## Calculated densities of states near the Fermi level for crystals of space group P-62m

This table holds calculated values of densities of states near the Fermi level for 7 crystals of space group P-62m. The calculations used PW91 and were run in SIESTA. Before these calculations, all structures were relaxed with a different method, PBE. The mean atomic mass column is computed from the chemical formula alone.

\begin{tabular}{lrr}
\hline
crystal & mean atomic mass (u) & DOS within 0.2 eV of the Fermi level (states/eV per atom) \\
\hline
LaInRh & 118.9 & 0.790 \\
Ti3Co3Si2Ge & 49.9 & 0.776 \\
LaInPd & 120.0 & 0.774 \\
LaInPt & 149.6 & 0.702 \\
LaInAu & 150.2 & 0.512 \\
Hf3As2S3 & 97.7 & 0.158 \\
TaN & 97.5 & 0.099 \\
\hline
\end{tabular}

At the top of the density of states near the Fermi level range stands LaInRh with 0.790 states/eV per atom. At the bottom stands TaN with 0.099 states/eV per atom. We find no clear link between the mean atomic mass and the density of states near the Fermi level for this set of crystals. The mean density of states near the Fermi level is 0.695 states/eV per atom for the 4 crystals that contain indium and 0.344 states/eV per atom for the remaining ones.